For 15 crystals that contain hafnium, the volume per atom and formation energy were calculated with SevenNet-0 in SevenNet and are given below. Unlike the other columns, the mean atomic mass does not come from the calculations but from the formula. These calculations do not show whether all of these crystals can be made. Some exist only on paper.

```
crystal,structure,volume per atom (Å³),formation energy (eV/atom),mean atomic mass (u)
Y2Hf2O7,C2/m,16.5,-3.544,58.8
SrHfO3,Imma,13.9,-3.429,62.8
Rb2Hf2O5,P4/mmm,16.9,-2.796,67.5
HfVWC2,R3m,12.2,-0.475,87.5
Hf5N5O2,C2/m,11.7,-2.147,82.9
Y4ZrHfO10,Amm2,16.0,-3.549,49.1
ZrHfTi2Se8,C222,25.4,-1.075,83.1
HfTiPb2O6,P4/mmm,13.5,-2.440,73.7
Hf3Ni2Si3,Cmcm,15.3,-0.894,92.1
HfW3Mo2N6,C2/m,10.4,-0.564,83.8
HfPt5,F-43m,16.9,-0.552,192.3
HfVCN,I-4m2,10.7,-0.990,63.9
HfNbO4,I4_1/a,11.3,-2.906,55.9
Zr2HfSiO8,I-4,11.0,-3.246,43.1
ZrHf2C3,P-3m1,12.8,-0.955,80.7
```

The highest formation energy belongs to HfVWC2 and the lowest formation energy to Y4ZrHfO10. Crystals with a higher formation energy tend to have a higher mean atomic mass as well. HfVCN and Hf5N5O2 do not follow this: HfVCN has the higher formation energy (-0.990 eV/atom against -2.147 eV/atom), but its mean atomic mass is lower (63.9 u against 82.9 u). Averaged over the 8 crystals that contain oxygen, the formation energy is -3.007 eV/atom, against -0.786 eV/atom for the rest.